### Calculated maximum atomic spin moment, band gap and mean nearest-neighbour distance for films with (001) faces that contain oxygen

The table holds calculated maximum atomic spin moment, band gap and mean nearest-neighbour distance. It covers 9 films with (001) faces that contain oxygen. The calculations used r2SCAN in the unnamed code.

```
crystal          crystal structure    film  max. spin moment of an atom (μB)  band gap (eV)  mean nearest-neighbour distance (Å)
Ba2CuP2O8(001)                C2/m   6.6 Å                               0.7          1.421                                 1.73
Zn2CuAs2O8(001)                P-1  12.6 Å                               0.7          1.669                                 1.74
CuWO4(001)                    P2/c   5.0 Å                               0.7          1.133                                 1.79
Nb2Cu3O8(001)                  P-1   5.8 Å                               0.7          0.502                                 1.85
NbNiO4(001)                   P2/c   7.5 Å                               0.9          0.414                                 1.86
Mg4VO5(001)                   I4/m   8.5 Å                               2.4          0.444                                 2.09
Sr2VO4(001)                 I4/mmm  12.6 Å                               0.8          0.000                                 2.11
Sr2CrO4(001)                I4/mmm   6.3 Å                               1.6          0.000                                 2.11
Sr2FeO3(001)                  Immm  12.4 Å                               3.5          0.000                                 2.17
```

For the 4 crystals that contain copper, the maximum atomic spin moment averages 0.7 μB. The remaining crystals average 1.8 μB. There is a positive tendency. Where the mean nearest-neighbour distance is larger, the maximum atomic spin moment is mostly larger too. An exception: Sr2VO4(001) has a larger mean nearest-neighbour distance than Mg4VO5(001) (2.11 Å against 2.09 Å). Its maximum atomic spin moment is smaller all the same (0.8 μB against 2.4 μB).